The following 15 point defects in crystals that contain oxygen were calculated with HSE06, using VASP. For each crystal the table shows the maximum gap near the Fermi level, change in volume per atom and distance to the site's neighbours.

| crystal | crystal structure | defect | max. gap near the Fermi level (eV) | change in volume (%) | mean distance to neighbours (Å) |
|---|---|---|---|---|---|
| BaTiO3 | P4mm | 25% Sr | 3.357 | -1.9 | 2.802 |
| SrSiO3 | cubic perovskite | Ca-doped, cell of 40 atoms | 4.884 | -0.8 | 2.550 |
| Li3NbO4 | I-43m | S-doped, cell of 32 atoms | 4.556 | 6.0 | 2.401 |
| Ba3V2O8 | R-3m | 12.5% P | 1.409 | 16.2 | 2.258 |
| AlAgO2 | P6_3/mmc | 6.25% S | 2.797 | 4.2 | 2.258 |
| SnO2 | P4_2/mnm | Si-doped, cell of 24 atoms | 1.699 | 6.3 | 2.216 |
| CuScO2 | P6_3/mmc | S-doped, cell of 32 atoms | 3.284 | 1.8 | 2.109 |
| MgO | rock salt | Be-doped, cell of 54 atoms | 6.413 | -0.5 | 2.109 |
| WO3 | P4/nmm | 25% Bi | 2.307 | 4.1 | 2.031 |
| Ba5Ta4O15 | P-3m1 | H-doped, cell of 24 atoms | 3.791 | 0.3 | 2.013 |
| Si3Bi2O9 | P6_3/m | Sb-doped, cell of 28 atoms | 5.328 | -0.2 | 2.007 |
| TiO2 | P4_2/mnm | Pt-doped, cell of 24 atoms | 2.578 | 0.7 | 1.996 |
| Si2N2O | Cmc2_1 | 25% Ru | 2.359 | 6.4 | 1.911 |
| YGaO3 | P6_3cm | Al-doped, cell of 30 atoms | 4.861 | -0.9 | 1.900 |
| ZnSiO3 | R3m | 4.76% N | 2.829 | 0.3 | 1.820 |

Crystals with a larger maximum gap near the Fermi level mostly have a smaller change in volume per atom, though this is a tendency and not a strict rule. S-doped Li3NbO4 and Pt-doped TiO2 go against this trend. S-doped Li3NbO4 has the larger maximum gap near the Fermi level of the two (4.556 eV against 2.578 eV), yet its change in volume per atom (6.0 %) is larger than that of Pt-doped TiO2 (0.7 %). Of all the crystals listed, Be-doped MgO has the largest maximum gap near the Fermi level, at 6.413 eV. The smallest value belongs to Ba3V2O8 with 12.5% P, at 1.409 eV.